**Survey of crystals of space group Amm2 with respect to volume per atom and formation energy**

The table below lists the volume per atom and formation energy of 8 crystals of space group Amm2, calculated with PBE in GPAW 26.7.0. Unlike the other columns, the mean atomic mass is derived from the formula alone and was not calculated. The densities obtained here are likely slightly too low, since PBE usually gives volumes slightly larger than measured.

| crystal | volume per atom (Å³) | mean atomic mass (u) | formation energy (eV/atom) |
|---|---|---|---|
| HfTi3S7O | 19.65 | 46.9 | -1.419 |
| Zr5HfTi4Si6 | 17.48 | 62.2 | -0.856 |
| Hf2Co3Si3Ge | 14.18 | 76.7 | -0.469 |
| BaB2C6 | 13.54 | 25.7 | -0.245 |
| TaNb4C5 | 11.59 | 61.3 | -0.220 |
| TaNb4C4N | 11.43 | 61.5 | -0.421 |
| Fe3CoNi2P3 | 11.04 | 48.5 | -0.483 |
| TaNbN2 | 10.90 | 75.5 | -1.154 |

In this table, the volume per atom shows no clear dependence on the formation energy. For the 3 crystals that contain hafnium, the volume per atom averages 17.10 Å³. The corresponding figure for the other crystals is 11.70 Å³.